Effective electron mass and effective hole mass of crystals of space group R3m

Using PBEsol as implemented in VASP 6.6.1, the effective electron mass and effective hole mass of 14 crystals of space group R3m were calculated. The results are shown below.

| crystal | electron mass (mₑ) | hole mass (mₑ) |
|---|---|---|
| Sc4ZnAs4S | 3.320 | 2.021 |
| YInSeO | 0.548 | 0.445 |
| Si8GeSnC10 | 0.445 | 0.615 |
| ZnPbSe2 | 0.434 | 0.459 |
| Y2Sc3In2N7 | 0.433 | 0.423 |
| ZrSnO3 | 0.410 | 0.882 |
| LiGaTeS | 0.271 | 0.309 |
| Mg4TeSe3 | 0.184 | 0.479 |
| MgZn3SeS3 | 0.163 | 0.375 |
| Zn7Se3S4 | 0.136 | 0.365 |
| Zn4Te3Se | 0.091 | 0.187 |
| Ga4InAs2P3 | 0.065 | 0.133 |
| GaIn4P5 | 0.061 | 0.128 |
| Al3Ga4InAs8 | 0.045 | 0.112 |

Crystals with a larger effective hole mass mostly also have a larger effective electron mass. Not every pair follows the pattern. For ZrSnO3 and YInSeO, the effective hole masses are 0.882 mₑ and 0.445 mₑ, so ZrSnO3 has the larger effective hole mass, yet the effective electron masses are 0.410 mₑ and 0.548 mₑ, and the effective electron mass of ZrSnO3 is the smaller one. Averaged over the 3 crystals that contain arsenic, the effective electron mass is 1.143 mₑ, compared with 0.289 mₑ for the rest.